## Band gaps of crystals that contain scandium

The table covers 10 crystals that contain scandium. Its columns give the band gaps, computed with HSE06 in VASP. The calculations used structures already relaxed with a different method, r2SCAN. The mean atomic mass is not a calculated result. It follows directly from the formula.

| crystal | structure | band gap (eV) | mean atomic mass (u) |
|---|---|---|---|
| Sc2Sn2Se5 | Cm | 1.172 | 80.2 |
| KScHf2O6 | Amm2 | 5.136 | 53.7 |
| ScTaO4 | P-4m2 | 4.117 | 48.3 |
| LaScZnO4 | I4mm | 2.067 | 44.7 |
| ScAlIn2O6 | P-6m2 | 3.877 | 39.8 |
| La2Sc8AlInN12 | C2/m | 1.577 | 39.5 |
| Sc3Ga2InN6 | C2/c | 2.751 | 39.4 |
| YScO3 | Cm | 5.541 | 36.4 |
| Sc2AlInO6 | P-6m2 | 4.037 | 32.8 |
| Sc6AlGaN8 | C2 | 1.558 | 29.9 |

Sorting by mean atomic mass does not sort by band gap. In this set they seem unrelated. The band gap ranges from 1.172 eV for Sc2Sn2Se5 to 5.541 eV for YScO3. For the 6 crystals that contain oxygen, the band gap averages 4.129 eV. For all the others it averages 1.764 eV. ScAlIn2O6 and La2Sc8AlInN12 have almost the same mean atomic mass: 39.8 u and 39.5 u. Their band gap differs clearly, 3.877 eV against 1.577 eV.